Calculated density of states near the Fermi level and formation energy of crystals that contain mercury

I used VASP with PBEsol to calculate the density of states near the Fermi level and formation energy for 11 crystals that contain mercury. The table gives the values I obtained. The mean atomic mass follows from the formula of each crystal and was not obtained from the calculations.

```json
[
  {"crystal": "AlCu5Hg2", "structure": "I4/mmm", "DOS within 0.2 eV of the Fermi level (states/eV per atom)": 0.3, "mean atomic mass (u)": 93.2, "formation energy (eV/atom)": -0.010},
  {"crystal": "HgSnPb2Te4", "structure": "P4/mmm", "DOS within 0.2 eV of the Fermi level (states/eV per atom)": 0.3, "mean atomic mass (u)": 155.5, "formation energy (eV/atom)": -0.247},
  {"crystal": "SrHgF3", "structure": "R3c", "DOS within 0.2 eV of the Fermi level (states/eV per atom)": 0.4, "mean atomic mass (u)": 69.0, "formation energy (eV/atom)": -2.558},
  {"crystal": "MnHg2Ge2", "structure": "Fmmm", "DOS within 0.2 eV of the Fermi level (states/eV per atom)": 0.4, "mean atomic mass (u)": 120.3, "formation energy (eV/atom)": 0.067},
  {"crystal": "HgSnSe2", "structure": "R-3m", "DOS within 0.2 eV of the Fermi level (states/eV per atom)": 0.4, "mean atomic mass (u)": 119.3, "formation energy (eV/atom)": -0.284},
  {"crystal": "MgHg2Se2S", "structure": "P3m1", "DOS within 0.2 eV of the Fermi level (states/eV per atom)": 0.4, "mean atomic mass (u)": 102.6, "formation energy (eV/atom)": -0.456},
  {"crystal": "Al5Hg", "structure": "P-6m2", "DOS within 0.2 eV of the Fermi level (states/eV per atom)": 0.4, "mean atomic mass (u)": 55.9, "formation energy (eV/atom)": 0.090},
  {"crystal": "LaHg5", "structure": "P6/mmm", "DOS within 0.2 eV of the Fermi level (states/eV per atom)": 0.5, "mean atomic mass (u)": 190.3, "formation energy (eV/atom)": -0.232},
  {"crystal": "CaHgCl3", "structure": "R3c", "DOS within 0.2 eV of the Fermi level (states/eV per atom)": 0.5, "mean atomic mass (u)": 69.4, "formation energy (eV/atom)": -1.488},
  {"crystal": "Cu4HgSe2S3", "structure": "Cm", "DOS within 0.2 eV of the Fermi level (states/eV per atom)": 0.8, "mean atomic mass (u)": 70.9, "formation energy (eV/atom)": -0.145},
  {"crystal": "Ce3Hg", "structure": "I4/mmm", "DOS within 0.2 eV of the Fermi level (states/eV per atom)": 3.4, "mean atomic mass (u)": 155.2, "formation energy (eV/atom)": -0.099}
]
```

As far as this table shows, the formation energy does not follow the mean atomic mass in any obvious way. The formation energy ranges from -2.558 eV/atom for SrHgF3 to 0.090 eV/atom for Al5Hg.